# Calculated density and volume per atom of crystals of three elements

Below are 9 crystals of three elements with their density and volume per atom, as calculated using VASP with PBEsol.

\begin{tabular}{lrrr}
\hline
crystal & structure & density (g/cm³) & volume per atom (Å³) \\
\hline
FeCoGe2 & P2\_1 & 8.950 & 12.061 \\
FeMoSi2 & P2\_1 & 6.861 & 12.584 \\
Mn9Ni2Pt & P4/mmm & 10.021 & 11.143 \\
HfTa4C5 & R-3m & 14.289 & 11.183 \\
Ge2TeS & R3m & 5.609 & 22.568 \\
Al3CuPt & P3m1 & 7.347 & 15.349 \\
GaIn4As5 & Cm & 5.518 & 27.192 \\
Ga4InSb5 & I-4 & 5.601 & 29.721 \\
TaNbI8 & P422 & 4.872 & 43.937 \\
\hline
\end{tabular}

By and large, volume per atom decreases as density increases across these crystals. Compare HfTa4C5 with Mn9Ni2Pt. The density of HfTa4C5 is higher (14.289 g/cm³ against 10.021 g/cm³), yet its volume per atom (11.183 Å³) is larger than that of Mn9Ni2Pt (11.143 Å³). Why is HfTa4C5 denser than Mn9Ni2Pt when its volume per atom is larger? Its atoms weigh more on average, 96 u against 67 u, and that accounts for it. Of all entries, HfTa4C5 has the highest density at 14.289 g/cm³, while TaNbI8 has the lowest at 4.872 g/cm³.